# Crystals that contain niobium: formation energy, density and minimum direct gap

The table lists the formation energy, density and minimum direct gap of 9 crystals that contain niobium. All values were calculated with WC in Quantum ESPRESSO.

```json
[
  {"crystal": "NbAlO4 (P-4m2)", "formation energy (eV/atom)": -2.712, "density (g/cm³)": 5.2, "minimum direct gap (eV)": 2.237},
  {"crystal": "ScNbO4 (P-4m2)", "formation energy (eV/atom)": -3.038, "density (g/cm³)": 5.4, "minimum direct gap (eV)": 2.176},
  {"crystal": "Na2TaNbO6 (Fm-3m)", "formation energy (eV/atom)": -2.606, "density (g/cm³)": 5.6, "minimum direct gap (eV)": 1.928},
  {"crystal": "K2TaNbO6 (Fm-3m)", "formation energy (eV/atom)": -2.659, "density (g/cm³)": 5.9, "minimum direct gap (eV)": 1.799},
  {"crystal": "LaNbO4 (P-4m2)", "formation energy (eV/atom)": -2.883, "density (g/cm³)": 6.6, "minimum direct gap (eV)": 2.029},
  {"crystal": "Rb2TaNbO6 (Fm-3m)", "formation energy (eV/atom)": -2.583, "density (g/cm³)": 6.9, "minimum direct gap (eV)": 1.725},
  {"crystal": "Cs2TaNbO6 (Fm-3m)", "formation energy (eV/atom)": -2.428, "density (g/cm³)": 7.7, "minimum direct gap (eV)": 1.535},
  {"crystal": "LuNbO4 (P-4m2)", "formation energy (eV/atom)": -3.112, "density (g/cm³)": 8.5, "minimum direct gap (eV)": 2.147},
  {"crystal": "NbFeSb (half-Heusler)", "formation energy (eV/atom)": -0.386, "density (g/cm³)": 8.8, "minimum direct gap (eV)": 1.212}
]
```

The largest minimum direct gap in the table is that of NbAlO4. The smallest is that of NbFeSb. The minimum direct gap and the formation energy tend to move in opposite directions. A larger minimum direct gap mostly comes with a lower formation energy. NbAlO4 and LuNbO4 do not fit the tendency. NbAlO4 has a larger minimum direct gap (2.237 eV, against 2.147 eV for LuNbO4). Its formation energy is higher all the same (-2.712 eV/atom, against -3.112 eV/atom). In Na2TaNbO6 1.928 eV, K2TaNbO6 1.799 eV, Rb2TaNbO6 1.725 eV, Cs2TaNbO6 1.535 eV, one element moves down its group. At each step the minimum direct gap decreases. A caution applies here. The calculations say nothing about whether each crystal can be made. Some are known only on paper.